## Density, density of states near the Fermi level and volume per atom across crystals of four elements

The table below holds calculated values of density, density of states near the Fermi level and volume per atom for 7 crystals of four elements. All of them come from r2SCAN runs in VASP 6.6.1.

| crystal | structure | density (g/cm³) | DOS within 0.2 eV of the Fermi level (states/eV per atom) | volume per atom (Å³) |
|---|---|---|---|---|
| RuWCN | P3m1 | 12.65 | 0.5 | 10.20 |
| Al4NiPt2Ir | Cmmm | 11.52 | 0.3 | 13.50 |
| TiWCN | P2/m | 10.72 | 0.5 | 9.98 |
| TiTaPb2O6 | Fm-3m | 9.55 | 0.3 | 12.85 |
| Ga2InBi2As | I-4m2 | 6.73 | 0.1 | 30.72 |
| HgSiSnO | R3m | 6.52 | 0.1 | 23.13 |
| Ga4SbAs2N | Pmm2 | 5.64 | 0.1 | 20.78 |

Crystals with a higher density of states near the Fermi level mostly have a smaller volume per atom. Of all entries, Ga2InBi2As reaches the largest volume per atom (30.72 Å³), while TiWCN stays at the smallest (9.98 Å³).